Comparing maximum atomic spin moments in crystals of four elements

Using VASP with PBE, the maximum atomic spin moments were calculated for 12 crystals of four elements. The table below shows what came out. The mean atomic mass is not a result of the calculations. It follows directly from the chemical formula.

<table>
<tr><th>crystal</th><th>structure</th><th>max. spin moment of an atom (μB)</th><th>mean atomic mass (u)</th></tr>
<tr><td>MnCuPb2O4</td><td>P4/mmm</td><td>3.40</td><td>74.6</td></tr>
<tr><td>YFe4Co2Sn6</td><td>Immm</td><td>2.25</td><td>87.9</td></tr>
<tr><td>V2Co9Ni12C6</td><td>Fm-3m</td><td>1.80</td><td>48.6</td></tr>
<tr><td>Sr2FeO3F</td><td>P4/nmm</td><td>3.54</td><td>42.6</td></tr>
<tr><td>CrGa2Co3W2</td><td>Pn-3m</td><td>0.74</td><td>92.0</td></tr>
<tr><td>La2MnPdSi2</td><td>P2_1/c</td><td>2.99</td><td>82.6</td></tr>
<tr><td>LiY4Cr3Sn4</td><td>P6_3mc</td><td>3.61</td><td>82.8</td></tr>
<tr><td>Li2NbMnO4</td><td>Imma</td><td>4.30</td><td>28.2</td></tr>
<tr><td>HfTiMo2O8</td><td>Pmmm</td><td>1.63</td><td>45.5</td></tr>
<tr><td>TlNiCu3As10</td><td>R3m</td><td>0.00</td><td>80.2</td></tr>
<tr><td>Ba2MgNi4Ge4</td><td>Cmcm</td><td>0.00</td><td>74.9</td></tr>
<tr><td>HfNi6Si2Ge4</td><td>P6/mmm</td><td>0.00</td><td>67.5</td></tr>
</table>

It is instructive to compare Sr2FeO3F with LiY4Cr3Sn4. Their maximum atomic spin moment is almost the same (3.54 μB and 3.61 μB), yet the mean atomic mass is 42.6 u for Sr2FeO3F and 82.8 u for LiY4Cr3Sn4. It is natural to ask whether the maximum atomic spin moment and the mean atomic mass are linked. For the crystals in this table, there is no clear sign that they are.